## Table of volume per atom and minimum direct gap, crystals of three elements

Calculation setup: PBE+D3(BJ)-ATM, code unnamed. The table gives volume per atom and minimum direct gap for 11 crystals of three elements. The mean atomic mass is not a calculated result. It follows directly from the formula.

| crystal | volume per atom (Å³) | minimum direct gap (eV) | mean atomic mass (u) |
|---|---|---|---|
| In2SeS (P-3m1) | 28.056 | 0.6 | 85.2 |
| W2Te3Se (P3m1) | 23.371 | 0.9 | 138.2 |
| AlPO4 (I-4) | 15.133 | 5.8 | 20.3 |
| ZrSnO3 (R3m) | 14.725 | 2.8 | 51.6 |
| BaSnO3 (cubic perovskite) | 14.320 | 1.2 | 60.8 |
| NaNbO3 (R-3) | 12.876 | 4.1 | 32.8 |
| NaNbO3 (cubic perovskite) | 12.409 | 2.4 | 32.8 |
| NaNbO3 (R3c) | 12.065 | 2.9 | 32.8 |
| BPO4 (I-4) | 10.625 | 7.6 | 17.6 |
| ZrSiO4 (P2_1/c) | 10.147 | 2.8 | 30.6 |
| TiSiO4 (P2_1/c) | 9.143 | 1.5 | 23.3 |

- Minimum direct gap ranges from 0.6 eV for In2SeS to 7.6 eV for BPO4.
- As mean atomic mass goes up, minimum direct gap mostly goes down: entries with a higher mean atomic mass usually show a smaller minimum direct gap.
- The tendency breaks for NaNbO3 (R-3) and TiSiO4. Although the mean atomic mass of NaNbO3 (R-3) (32.8 u) is higher than that of TiSiO4 (23.3 u), the minimum direct gap of NaNbO3 (R-3) (4.1 eV) is larger than that of TiSiO4 (1.5 eV).